### Table: maximum atomic spin moment and surface energy, films with (0001) faces

Below are 9 films with (0001) faces with their maximum atomic spin moment and surface energy. All values were calculated in VASP at the PBEsol level.

| crystal | crystal structure | film | max. spin moment of an atom (μB) | surface energy (J/m²) |
|---|---|---|---|---|
| Fe3Mo(0001) | P6_3/mmc | 4.0 Å | 0.299 | 2.991 |
| Sr3MnN3(0001) | P6_3/m | 5.2 Å | 0.494 | 0.632 |
| GaCo3(0001) | P6_3/mmc | 6.1 Å | 1.540 | 1.935 |
| LiFe6Ge4(0001) | R-3m | 6.4 Å | 1.896 | 1.769 |
| Fe3Sn(0001) | P6_3/mmc | 4.3 Å | 2.450 | 1.623 |
| Li2MnO2(0001) | P-3m1 | 15.7 Å | 4.418 | 0.471 |
| Sm(0001) | hcp | 5.9 Å | 5.733 | 0.684 |
| Gd2O3(0001) | R-3c | 5.0 Å | 6.772 | 1.262 |
| GdCl3(0001) | P6_3/m | 8.1 Å | 6.781 | 0.171 |

Most crystals with a higher surface energy have a smaller maximum atomic spin moment, but the trend is not strict. The trend fails for Fe3Sn(0001) and Sr3MnN3(0001). Although the surface energy of Fe3Sn(0001) is higher (1.623 J/m², against 0.632 J/m²), its maximum atomic spin moment is larger, at 2.450 μB against 0.494 μB. The same happens with Gd2O3(0001) against Li2MnO2(0001). Gd2O3(0001) shows the higher surface energy, 1.262 J/m² to 0.471 J/m², while its maximum atomic spin moment of 6.772 μB is larger than the 4.418 μB of Li2MnO2(0001). The 3 crystals that contain iron have a mean surface energy of 2.128 J/m², the others one of 0.859 J/m². The highest surface energy in the table is that of Fe3Mo(0001) (2.991 J/m²), the lowest that of GdCl3(0001) (0.171 J/m²).